# Calculated maximum zone-centre phonon frequency without LO shift, lattice parameter a, formation energy and minimum optical phonon frequency for crystals of space group P2

For 7 crystals of space group P2 I calculated the maximum zone-centre phonon frequency without LO shift, lattice parameter a, formation energy and minimum optical phonon frequency with PET-MAD-S 1.6+D3(BJ), using UPET. The results are in the table.

```
crystal  max. phonon at Γ, no LO shift (cm⁻¹)  a (Å)  formation energy (eV/atom)  min. optical phonon at Γ (cm⁻¹)
HfSnI8                                    192  7.069                     -0.9913                             30.1
ZrHfI8                                    221  7.061                     -1.3530                             28.6
HfTiI8                                    276  6.954                     -1.2382                             28.5
Zn2AsBr                                   309  7.037                     -0.4987                            -33.2
HfTiBr8                                   343  6.436                     -1.6827                             34.5
HfTiCl8                                   449  6.083                     -2.0178                             43.5
ZrHfF8                                    570  4.956                     -4.0060                            105.4
```

The formation energy and the minimum optical phonon frequency tended to move in opposite directions: where the formation energy was higher, the minimum optical phonon frequency was mostly lower. One exception was HfSnI8: its formation energy was higher than that of ZrHfI8 (-0.9913 eV/atom against -1.3530 eV/atom), yet its minimum optical phonon frequency was higher (30.1 cm⁻¹ against 28.6 cm⁻¹). Zn2AsBr had the highest formation energy in the table (-0.4987 eV/atom), and ZrHfF8 had the lowest formation energy (-4.0060 eV/atom). Down one group, the formation energy increased at each step, as the series HfTiCl8 -2.0178 eV/atom, HfTiBr8 -1.6827 eV/atom, HfTiI8 -1.2382 eV/atom showed.

Negative entries in the phonon frequency table were imaginary frequencies. Where they appeared, the structure was not stable in the form that was computed.